For this part of the report, 7 crystals of the WC type that contain silver were calculated with PBEsol in the unnamed code, and their lattice parameter c, density of states near the Fermi level and basal-plane product of resistivity and mean free path are given in the table. The mean atomic mass was not calculated in the runs. It was worked out from the chemical formula.

| crystal | c (Å) | DOS within 0.2 eV of the Fermi level (states/eV per atom) | mean atomic mass (u) | basal-plane product of resistivity and mean free path (×10⁻¹⁶ Ω m²) |
|---|---|---|---|---|
| InAg | 4.53 | 0.27 | 111.3 | 11.22 |
| LiAg | 4.41 | 0.33 | 57.4 | 8.54 |
| AgSb | 4.53 | 0.40 | 114.8 | 7.98 |
| CuAg | 4.34 | 0.31 | 85.7 | 7.60 |
| AgPd | 4.62 | 0.47 | 107.1 | 7.55 |
| AgPt | 4.73 | 0.40 | 151.5 | 7.33 |
| AgIr | 4.76 | 1.15 | 150.0 | 6.15 |

When the crystals were compared, those with a larger basal-plane product of resistivity and mean free path mostly had a lower density of states near the Fermi level. This did not hold for LiAg and CuAg. The basal-plane product of resistivity and mean free path of LiAg was larger, 8.54 ×10⁻¹⁶ Ω m² against 7.60 ×10⁻¹⁶ Ω m², yet its density of states near the Fermi level was higher, 0.33 states/eV per atom against 0.31 states/eV per atom. Of all the crystals in the table, InAg had the largest basal-plane product of resistivity and mean free path (11.22 ×10⁻¹⁶ Ω m²), and AgIr had the smallest basal-plane product of resistivity and mean free path (6.15 ×10⁻¹⁶ Ω m²).